Each row is one of 6 crystals with the fcc structure. The columns give density of states near the Fermi level and lattice parameter a. Every value was calculated with r2SCAN+D3(BJ), using VASP.

```
crystal  DOS within 0.2 eV of the Fermi level (states/eV per atom)  a (Å)
La                                                           1.740   5.21
Sb                                                           0.669   4.73
Al                                                           0.349   3.96
Au                                                           0.267   4.10
Ca                                                           1.182   5.53
Ag                                                           0.253   4.07
```

The trend is positive. A larger lattice parameter a usually comes with a higher density of states near the Fermi level. Compare Au with Al. The lattice parameter a of Au is larger, at 4.10 Å against 3.96 Å. The density of states near the Fermi level of Au is lower, at 0.267 states/eV per atom against 0.349 states/eV per atom. This breaks the trend. At the top of the lattice parameter a range is Ca, with 5.53 Å. At the bottom is Al, with 3.96 Å.